Crystals of space group Cmc2_1 compared by band gap and effective electron mass

Here we compare 6 crystals of space group Cmc2_1. We calculate their band gap and effective electron mass with SCAN, using VASP 6.6.1. PBEsol supplies the relaxed structures on which these calculations rest. The column of mean atomic mass needs no calculation. We read it off the formula.

| crystal | band gap (eV) | mean atomic mass (u) | electron mass (mₑ) |
|---|---|---|---|
| Ba2Nb2O7 | 3.0 | 52.04 | 0.96 |
| Ge3N2O3 | 1.7 | 36.74 | 0.21 |
| Si3N2O3 | 3.7 | 20.03 | 0.58 |
| Sr2Nb2O7 | 3.1 | 43.00 | 0.97 |
| Al3PN2 | 2.9 | 23.32 | 0.39 |
| Ca2Nb2O7 | 3.4 | 34.36 | 1.31 |

Of all entries, Ca2Nb2O7 shows the largest effective electron mass (1.31 mₑ), while Ge3N2O3 shows the smallest effective electron mass (0.21 mₑ). Where the effective electron mass is larger, the band gap tends to be larger too.

Sr2Nb2O7 and Si3N2O3 break the tendency. The effective electron mass is larger for Sr2Nb2O7 (0.97 mₑ, against 0.58 mₑ), while the band gap is smaller for Sr2Nb2O7 (3.1 eV, against 3.7 eV). The 3 crystals that contain niobium have a mean effective electron mass of 1.08 mₑ, while the others average 0.39 mₑ.